Log entry: ionisation energy, electron affinity and band gap of films that contain tellurium

The numbers in this table are calculated, not measured: ionisation energy, electron affinity and band gap for 8 films that contain tellurium, from optB88-vdW runs in CP2K. Structures come from an earlier relaxation with PBEsol.

```
crystal          crystal structure                     film  ionisation energy (eV)  electron affinity (eV)  band gap (eV)
K4TeC4S3N4(010)                  –  13 Å, Te at the surface                    5.64                     2.1           3.55
AgInTe2(11-20)                R-3m                    4.2 Å                    5.45                     3.7           1.77
HfTeO(11-20)                  P3m1                    7.1 Å                    5.77                     4.2           1.52
Zn5TeSe2S2(100)               Imm2                    6.0 Å                    5.35                     3.9           1.41
ZnCd2Te3(010)                 Imm2                   13.5 Å                    5.24                     3.8           1.41
TlBiTeSe(11-20)                R3m                    8.7 Å                    4.72                     3.9           0.81
Ge2Sb2Te5(010)                  Cm                   12.0 Å                    4.53                     4.2           0.35
TaAlTeO3(001)                    –  10 Å, Te at the surface                    4.59                     4.4           0.20
```

In most cases the crystal with the larger band gap also has the higher ionisation energy. K4TeC4S3N4(010) and HfTeO(11-20) don't fit this. The band gap of K4TeC4S3N4(010) is larger (3.55 eV vs. 1.52 eV), but its ionisation energy of 5.64 eV is lower than the 5.77 eV of HfTeO(11-20).